This page collects 13 crystals of three elements together with their transverse speed of sound, Poisson's ratio, elastic constant C11 and minimum optical phonon frequency, which we calculated with SevenNet-0 using SevenNet 0.13.0.

```
crystal	transverse speed of sound (km/s)	Poisson's ratio	C11 (GPa)	min. optical phonon at Γ (cm⁻¹)
GePb3Se4 (P4/mmm)	1.772	0.276	75.9	-124.0
CdCu3S4 (P3m1)	1.693	0.415	93.1	18.4
TiSn3Te8 (R-3m)	0.744	0.372	19.5	19.6
Ni2PtSi6 (P-3m1)	1.487	0.457	169.2	30.5
Zr4AlPb (P-6m2)	1.482	0.415	119.8	34.5
GaBiO3 (P6_3/mmc)	2.321	0.366	165.9	52.0
Al2NiPt (I4/mmm)	1.530	0.433	202.5	55.3
TiReGe (P-62m)	1.806	0.412	265.5	63.0
ZnSnO3 (R32)	2.498	0.379	235.0	80.5
Co2NiCu (P-6m2)	2.708	0.368	337.0	80.9
AlCoNi (P3m1)	2.915	0.340	265.7	135.8
ZrTaC (R3m)	2.264	0.376	293.2	140.7
Ti3TaC4 (Pm-3m)	4.393	0.276	542.5	144.7
```

Ti3TaC4 shows the highest elastic constant C11 in this set, 542.5 GPa, and TiSn3Te8 the lowest, 19.5 GPa. Sorting the table by elastic constant C11 shows the minimum optical phonon frequency mostly rising with it, so crystals with a higher elastic constant C11 usually have a higher minimum optical phonon frequency. The tendency does not hold for GePb3Se4 and TiSn3Te8. Although the elastic constant C11 of GePb3Se4 is higher (75.9 GPa against 19.5 GPa), its minimum optical phonon frequency is lower than that of TiSn3Te8 (-124.0 cm⁻¹ against 19.6 cm⁻¹). Imaginary phonon frequencies appear in the table as negative numbers, and wherever one of them turns up, the structure is not stable in this form.